Calculations with r2SCAN+D4, performed in the unnamed code, provide the bulk moduli of the 11 crystals of two elements gathered in the following table. The mean atomic mass simply reflects the formula of each crystal and is not a calculated result.

| crystal | structure | bulk modulus (GPa) | mean atomic mass (u) |
|---|---|---|---|
| NiSi2 | fluorite | 167 | 38.29 |
| TiAs | P6_3/mmc | 129 | 61.39 |
| CoSi2 | fluorite | 202 | 38.37 |
| ZrSi2 | Cmcm | 130 | 49.13 |
| NiAs | NiAs type | 152 | 66.81 |
| TbN | rock salt | 156 | 86.47 |
| TiB2 | AlB2 type | 263 | 23.16 |
| ZnTe | zinc blende | 52 | 96.49 |
| NiTi | CsCl type | 175 | 53.28 |
| ZrB2 | AlB2 type | 246 | 37.61 |
| Be3N2 | Ia-3 | 229 | 11.01 |

Among these crystals, TiB2 has the highest bulk modulus, at 263 GPa, while ZnTe has the lowest, at 52 GPa. The bulk modulus and the mean atomic mass broadly move in opposite directions: where the bulk modulus is higher, the mean atomic mass is usually lower. Among the departures from this tendency is TbN. Its bulk modulus of 156 GPa exceeds the 129 GPa of TiAs, whereas its mean atomic mass (86.47 u) is higher than the 61.39 u found for TiAs.